Computed values: change in volume per atom and distance to the site's neighbours of silver-doped crystals that contain oxygen

Here are 11 silver-doped crystals that contain oxygen. For each one the table gives the change in volume per atom and distance to the site's neighbours. These are calculated values, from PBEsol runs in the unnamed code.

| crystal | crystal structure | defect | change in volume (%) | mean distance to neighbours (Å) |
|---|---|---|---|---|
| Ge2SnO6 | C2 | Ag-doped, cell of 36 atoms | -0.98 | 1.9951 |
| HfPbO3 | R3c | Ag-doped, cell of 30 atoms | -2.27 | 2.6230 |
| SrCuO2 | P4/mmm | Ag-doped, cell of 32 atoms | 1.61 | 2.0732 |
| KSbO3 | R-3 | Ag-doped, cell of 40 atoms | 0.72 | 2.7426 |
| RuO2 | P4_2/mnm | Ag-doped, cell of 24 atoms | 2.49 | 2.1566 |
| MgTiGeO5 | Amm2 | Ag-doped, cell of 48 atoms | 1.67 | 2.2693 |
| BaCu2O2 | I4_1/amd | Ag-doped, cell of 30 atoms | 1.03 | 2.0610 |
| Ta2O5 | C2/c | Ag-doped, cell of 28 atoms | -0.89 | 2.0084 |
| WO3 | P6/mmm | Ag-doped, cell of 24 atoms | 0.92 | 1.9903 |
| Sr2Cu3O5 | Cmmm | Ag-doped, cell of 40 atoms | 1.32 | 2.1133 |
| ZnAl2O4 | spinel | Ag-doped, cell of 56 atoms | 1.35 | 2.0883 |

Sorting by distance to the site's neighbours does not sort by change in volume per atom. In this set they seem unrelated. The change in volume per atom ranges from -2.27 % for Ag-doped HfPbO3 to 2.49 % for Ag-doped RuO2.